Elastic constant C11, mean nearest-neighbour distance and elastic constant C12 for a set of crystals that contain iridium

Below are elastic constant C11, mean nearest-neighbour distance and elastic constant C12 for 14 crystals that contain iridium, as obtained from calculations with PET-OMAD-S in UPET.

| crystal | C11 (GPa) | mean nearest-neighbour distance (Å) | C12 (GPa) |
|---|---|---|---|
| IrSb3 (Im-3) | 202 | 2.6219 | 49.1 |
| Al4CuIr (R-3m) | 165 | 2.5074 | 76.4 |
| Lu4Ag2AuIr (R-3m) | 152 | 2.9295 | 78.0 |
| Sc2Ir (I4/mcm) | 153 | 2.7507 | 97.4 |
| LiGa2Ir (Heusler) | 138 | 2.6034 | 122.8 |
| YIr (CsCl type) | 145 | 2.9301 | 128.8 |
| HfIrSb (half-Heusler) | 225 | 2.7162 | 132.3 |
| GaIr2Bi (P-6m2) | 167 | 2.6125 | 132.3 |
| HfInIrRu (F-43m) | 318 | 2.7704 | 146.8 |
| Co3IrSi4 (R3) | 358 | 2.3269 | 166.0 |
| Cu2Ir (P-3m1) | 385 | 2.5410 | 167.8 |
| CuIr3 (P-6m2) | 584 | 2.6500 | 185.2 |
| ZrIr3 (Cu3Au type) | 404 | 2.7803 | 191.8 |
| ZrTiIr4 (F-43m) | 378 | 2.7160 | 205.3 |

The data show a tendency for elastic constant C11 to increase with elastic constant C12: entries with a higher elastic constant C12 mostly have a higher elastic constant C11. Compared with IrSb3, YIr has a higher elastic constant C12 (128.8 GPa against 49.1 GPa) but a lower elastic constant C11 (145 GPa against 202 GPa), contrary to the tendency. The comparison of LiGa2Ir with Al4CuIr runs against the tendency too: elastic constant C12 is 122.8 GPa for LiGa2Ir and 76.4 GPa for Al4CuIr, so LiGa2Ir has the higher elastic constant C12, but elastic constant C11 is 138 GPa for LiGa2Ir and 165 GPa for Al4CuIr, which makes it lower for LiGa2Ir. The highest elastic constant C11 in the table belongs to CuIr3 (584 GPa), the lowest to LiGa2Ir (138 GPa).